### Calculated formation energy and elastic constant C11 of crystals that contain palladium

For this exercise we take 15 crystals that contain palladium and tabulate their formation energy and elastic constant C11. Every value was calculated with PET-MAD-S 1.6, using UPET 0.3.1. Calculations of this kind do not show whether all of these crystals can be made, and some of them exist only on paper.

```
crystal	structure	formation energy (eV/atom)	C11 (GPa)
V3Pd2	I4/mmm	-0.224	228.51
Al3GaPd4	R3	-0.866	222.37
Pd6SiGe2	P-6	-0.569	207.51
V3InCu3Pd	P4mm	0.016	183.99
NbPdGe	P4/nmm	-0.341	174.39
YPd3Ge	P4mm	-0.792	165.60
Al2Pd	antifluorite	-0.616	154.22
Y2PdPtBi2	R3m	-1.126	142.41
CuPd2Bi	P-6m2	0.004	114.06
CuAgPdSn	F-43m	-0.075	100.02
InAu3Pd4	P-3m1	0.101	96.44
ZrPdPb2	P4/nmm	-0.334	96.39
Zr2ZnPd	Heusler	-0.406	94.40
LiCdPdSn	F-43m	-0.465	90.17
NaPdPtSb	P3m1	-0.206	89.55
```

The elastic constant C11 does not follow the formation energy in any obvious way here. Averaged over the 3 crystals that contain copper, the formation energy comes to -0.018 eV/atom, compared with -0.487 eV/atom for the rest. Looking down the formation energy column, the values run from -1.126 eV/atom for Y2PdPtBi2 up to 0.101 eV/atom for InAu3Pd4.